**A survey of minimum direct gap, ionisation energy and surface energy in films with (010) faces**

The following table gathers calculated values of the minimum direct gap, ionisation energy and surface energy for 10 films with (010) faces. All of them come from PBE calculations carried out in VASP.

| crystal | crystal structure | film | minimum direct gap (eV) | ionisation energy (eV) | surface energy (J/m²) |
|---|---|---|---|---|---|
| Pb5SeS4(010) | C2/m | 8.6 Å | 1.45 | 4.7 | 0.242 |
| Cd2SiO4(010) | Pbam | 14.6 Å | 0.51 | 5.2 | 1.122 |
| ZnSnAsP(010) | Cc | 4.1 Å | 1.31 | 5.2 | 0.479 |
| Zn2SeS(010) | Pmc2_1 | 13.7 Å | 1.66 | 5.7 | 0.304 |
| Al3BP4(010) | Cm | 3.7 Å | 1.93 | 5.7 | 0.533 |
| MgZn3O4(010) | Cm | 6.6 Å | 1.79 | 5.9 | 0.992 |
| GaInS3(010) | Cm | 7.7 Å | 1.93 | 6.3 | 0.248 |
| ScInS3(010) | Cm | 7.6 Å | 1.51 | 6.4 | 0.392 |
| TiZnO3(010) | Pna2_1 | 10.2 Å | 2.67 | 6.7 | 0.989 |
| SiCO4(010) | Cc | 3.9 Å | 6.06 | 8.2 | 0.430 |

Crystals with a higher ionisation energy mostly show a larger minimum direct gap too, even if a few do not follow this pattern. A counterexample is provided by ScInS3(010) and Al3BP4(010). With an ionisation energy of 6.4 eV, ScInS3(010) lies above Al3BP4(010) at 5.7 eV, but its minimum direct gap, at 1.51 eV, is smaller than the 1.93 eV found for Al3BP4(010).